Table of volume per atom, elastic constant C12 and elastic constant C11 for crystals with the zinc-blende structure

For 9 crystals with the zinc-blende structure, the table gives the volume per atom, elastic constant C12 and elastic constant C11 as calculated in SIESTA at the PBEsol+D3 level.

| crystal | volume per atom (Å³) | C12 (GPa) | C11 (GPa) |
|---|---|---|---|
| BP | 11.683 | 77 | 334 |
| AlN | 10.423 | 160 | 287 |
| GaN | 11.359 | 141 | 259 |
| MgO | 12.093 | 109 | 138 |
| ZnO | 11.697 | 129 | 137 |
| GaP | 20.198 | 59 | 129 |
| AlP | 20.461 | 67 | 127 |
| GaAs | 22.693 | 52 | 111 |
| InAs | 28.041 | 48 | 80 |

The volume per atom is largest for InAs, at 28.041 Å³, and smallest for AlN, at 10.423 Å³. Compared pair by pair, the crystal whose elastic constant C12 is higher usually has the smaller volume per atom. MgO and BP run counter to this tendency. The elastic constant C12 of MgO (109 GPa) exceeds that of BP (77 GPa), whereas the volume per atom of MgO (12.093 Å³) is larger than that of BP (11.683 Å³). In the series BP 11.683 Å³, AlP 20.461 Å³, GaP 20.198 Å³, one element moves down its group, but the volume per atom does not change in one direction throughout.